## Point defects in crystals that contain selenium: outward shift of the neighbours and gap between filled and empty levels

Here we compare 17 point defects in crystals that contain selenium. We calculate their outward shift of the neighbours and gap between filled and empty levels with PBE, using VASP.

```
crystal       crystal structure                                                                        defect  mean outward shift of neighbours (Å)  gap between filled and empty levels (eV)
Ge2Sn4Te5Se                P3m1                             Ge-on-Te antisite (site 1 of 5), cell of 36 atoms                                 -0.33                                     0.000
Se                       P3_121                                                  Se vacancy, cell of 26 atoms                                 -0.30                                     0.305
Cd3Te2Se                   P3m1                          Cd vacancy (next to 1 Se and 3 Te), cell of 23 atoms                                 -0.21                                     0.000
Cd8TeSe7                     Cm                                    Cd vacancy (site 3 of 8), cell of 31 atoms                                 -0.19                                     0.000
Zn3Se2S                    P3m1                                                   S vacancy, cell of 23 atoms                                 -0.16                                     1.125
Bi2Sb2Te4SeS                  –                             Te vacancy (site 2 of 4), sheet, cell of 19 atoms                                 -0.12                                     0.000
Mg3Zn3SeS5                 P3m1                             Zn-on-Mg antisite (site 3 of 3), cell of 36 atoms                                 -0.07                                     1.701
Cd5HgSe4S2                 P3m1                           S vacancy (next to 1 Cd and 3 Hg), cell of 35 atoms                                 -0.01                                     0.873
WSeS                          –                                     Se-on-S antisite, sheet, cell of 36 atoms                                  0.01                                     1.701
Sb4Te3Se3                    Pm                             Te-on-Sb antisite (site 3 of 4), cell of 30 atoms                                  0.03                                     0.000
Bi2Sb2Te3Se3                  –            Te-on-Se antisite (next to 1 Bi and 2 Sb), sheet, cell of 20 atoms                                  0.04                                     0.734
Pb2SeS                     Pmmm  Se-on-S antisite, +0.75% biaxial strain in the (100) plane, cell of 32 atoms                                  0.05                                     0.221
Sn3TeSe2                   Immm                                    Sn vacancy (site 2 of 2), cell of 29 atoms                                  0.05                                     0.000
Sn4Pb2Se3S3                  Pm                                    Sn vacancy (site 1 of 4), cell of 23 atoms                                  0.09                                     0.000
Sb4Te5Se                      –            Se-on-Sb antisite (next to 1 Se and 5 Te), sheet, cell of 20 atoms                                  0.11                                     0.000
Ga4CdAs4Se                  R3m                             Cd-on-Ga antisite (site 1 of 4), cell of 30 atoms                                  0.13                                     0.000
Mg4TeSeS2                  P3m1                                           Te-on-Se antisite, cell of 32 atoms                                  0.14                                     1.388
```

Here the gap between filled and empty levels gives no clear guide to the outward shift of the neighbours. We find the largest outward shift of the neighbours for the Te-on-Se antisite in Mg4TeSeS2, at 0.14 Å, and the smallest outward shift of the neighbours for the Ge-on-Te antisite in Ge2Sn4Te5Se, at -0.33 Å.